## Crystals that contain magnesium: lattice thermal conductivity at 300 K, density and volume per atom

For 14 crystals that contain magnesium, the lattice thermal conductivity at 300 K, density and volume per atom listed here come from calculations with PET-OMat-S, carried out in UPET. The mean atomic mass shown alongside follows from the formula alone and is not a calculated result.

| crystal | structure | mean atomic mass (u) | lattice thermal conductivity at 300 K (W/(m K)) | density (g/cm³) | volume per atom (Å³) |
|---|---|---|---|---|---|
| Mg3ZnSe4 | P-43m | 56.8 | 12.65 | 3.61 | 26.13 |
| MgS | wurtzite | 28.2 | 33.62 | 2.03 | 23.08 |
| MgZnCd2Te4 | Amm2 | 103.1 | 4.55 | 5.02 | 34.12 |
| MgZnO2 | P-6m2 | 30.4 | 23.76 | 4.35 | 11.61 |
| MgZnCd2Se4 | Amm2 | 78.8 | 5.45 | 4.76 | 27.49 |
| MgZn2O3 | Cmc2_1 | 33.8 | 24.71 | 4.55 | 12.35 |
| MgCd2Se3 | I-4m2 | 81.0 | 6.18 | 4.66 | 28.87 |
| MgHfO3 | R3c | 50.2 | 10.04 | 7.18 | 11.60 |
| CaMg2As2 | P-3m1 | 47.7 | 5.37 | 3.33 | 23.77 |
| Mg2NF | I4_1/amd | 20.4 | 12.73 | 3.00 | 11.30 |
| MgZn3S4 | P3m1 | 43.6 | 14.94 | 3.46 | 20.91 |
| LiMgAs | half-Heusler | 35.4 | 8.69 | 2.95 | 19.92 |
| MgZnTe2 | P3m1 | 86.2 | 7.63 | 4.46 | 32.07 |
| SrMg2As2 | P-3m1 | 57.2 | 5.81 | 3.72 | 25.55 |

As a rule, crystals with a higher mean atomic mass here have a lower lattice thermal conductivity at 300 K, though the pattern is not without exceptions. The trend does not always hold. MgZnTe2 has a higher mean atomic mass than CaMg2As2 (86.2 u against 47.7 u), yet its lattice thermal conductivity at 300 K is higher: 7.63 W/(m K) compared with 5.37 W/(m K).